### Calculated band gap and effective hole mass of crystals that contain aluminium

Calculated band gap and effective hole mass for 13 crystals that contain aluminium are given in the table. The calculations used r2SCAN+rVV10 as implemented in VASP. The geometries used here come from an earlier relaxation with PBEsol.

| crystal | band gap (eV) | hole mass (mₑ) |
|---|---|---|
| AlInO3 (P6_3/mmc) | 3.0 | 1.47 |
| GaAlSb2 (I-42d) | 1.1 | 0.14 |
| YScAl2N4 (Pmm2) | 1.2 | 0.42 |
| Al2Ga3N5 (Cm) | 3.0 | 0.51 |
| ScAlN2 (R-3m) | 1.2 | 0.49 |
| Al5Ga2InSb2As6 (Pm) | 1.0 | 0.30 |
| AlGa5Sb6 (P3m1) | 0.4 | 0.10 |
| AlIn3SbAs3 (Pmm2) | 0.4 | 0.08 |
| AlGa3In2P6 (Cm) | 1.7 | 0.25 |
| ScAlGaN3 (Imm2) | 2.1 | 0.51 |
| YAlN2 (R-3m) | 1.1 | 0.47 |
| Al2S3 (Cc) | 3.4 | 1.42 |
| AlInCu2Te4 (I-4) | 1.0 | 0.21 |

The effective hole mass and the band gap broadly rise together. Crystals with a larger effective hole mass mostly also have a larger band gap. One departure from the trend: YAlN2 has a larger effective hole mass than AlGa3In2P6 (0.47 mₑ versus 0.25 mₑ), while its band gap is smaller (1.1 eV versus 1.7 eV). Of the crystals listed, 4 contain antimony. Their mean effective hole mass is 0.15 mₑ, while the others have a mean of 0.64 mₑ. AlIn3SbAs3 shows the smallest effective hole mass (0.08 mₑ), and AlInO3 the largest (1.47 mₑ).